Table of volume per atom, density of states near the Fermi level, formation energy and density for crystals of four elements

The volume per atom, density of states near the Fermi level, formation energy and density shown here for 7 crystals of four elements come from PBEsol calculations run in VASP 6.6.1.

```
crystal,structure,volume per atom (Å³),DOS within 0.2 eV of the Fermi level (states/eV per atom),formation energy (eV/atom),density (g/cm³)
Nb2MoCN2,P-6m2,10.57,0.3,-0.7984,8.43
TiAgPdSi,F-43m,14.84,0.6,-0.3370,8.12
Hf2Ti2CN3,R-3m,10.58,0.3,-1.7060,9.94
PdPt2RuGe4,Pm,15.73,0.3,-0.4780,11.72
Al2Mo4CN,P-3m1,12.91,0.8,-0.2488,7.46
HfVCN,R3m,10.20,0.4,-1.1463,10.40
TiRuMo2N2,Imm2,11.54,0.5,-0.5982,8.85
```

In most cases, the crystals with a higher formation energy also show a larger volume per atom. Al2Mo4CN doesn't follow this tendency: its formation energy is higher than that of PdPt2RuGe4 (−0.2488 eV/atom against −0.4780 eV/atom), yet its volume per atom is smaller (12.91 Å³ against 15.73 Å³). At 15.73 Å³, the volume per atom of PdPt2RuGe4 is the largest volume per atom here. The smallest volume per atom is that of HfVCN, at 10.20 Å³.